## Results for films that contain mercury: band gap and electron affinity

We calculated band gap and electron affinity for 19 films that contain mercury with PBE. GPAW was used for all runs. The results are listed below. The geometries used here come from a prior PBEsol relaxation.

| crystal | crystal structure | film | band gap (eV) | electron affinity (eV) |
|---|---|---|---|---|
| Mg2HgTe2Se(100) | Imm2 | 4.5 Å | 1.9 | 3.632 |
| Hg2TeS(11-20) | P3m1 | 4.4 Å | 1.7 | 3.470 |
| Zn2HgTe2Se(100) | Imm2 | 4.3 Å | 1.7 | 3.501 |
| ZnHgSeS(11-20) | P3m1 | 6.0 Å | 1.7 | 4.075 |
| ZnHgS2(11-20) | P3m1 | 7.9 Å | 1.6 | 4.320 |
| ZnCd3HgTe5(010) | Cm | 6.8 Å | 1.5 | 3.633 |
| MgHg2SeS2(11-20) | P3m1 | 6.3 Å | 1.4 | 4.185 |
| MgZnHgTe3(100) | Imm2 | 8.9 Å | 1.4 | 3.833 |
| Cd4HgTe5(100) | Imm2 | 9.2 Å | 1.3 | 3.809 |
| ZnCdHgTe3(100) | Imm2 | 9.0 Å | 1.2 | 3.880 |
| CdHgTeS(11-20) | P3m1 | 8.7 Å | 1.1 | 4.346 |
| CdHgTeSe(11-20) | P3m1 | 8.9 Å | 1.1 | 4.270 |
| Hg2SeS(010) | Cm | 8.5 Å | 1.0 | 4.546 |
| Hg3SeS2(100) | I-4m2 | 8.4 Å | 0.7 | 4.691 |
| HgTe(110) | zinc blende | 11.5 Å | 0.5 | 4.340 |
| Hg2P3Cl(001) | C2/c | 11.2 Å | 0.4 | 4.735 |
| HgSnN2(11-20) | R3m | 7.1 Å | 0.3 | 4.829 |
| Cd3Hg2Ge5N10(11-20) | – | 8 Å, Hg at the surface | 0.3 | 5.032 |
| MnHgTe2(11-20) | R3m | 4.5 Å | 0.3 | 4.083 |

The 6 crystals that contain zinc have a mean band gap of 1.5 eV. The others have a mean of 0.9 eV. The band gap and the electron affinity tend to move in opposite directions in this table. An exception: ZnHgS2(11-20) has a larger band gap than ZnCdHgTe3(100) (1.6 eV against 1.2 eV), yet its electron affinity of 4.320 eV is larger than the 3.880 eV of ZnCdHgTe3(100).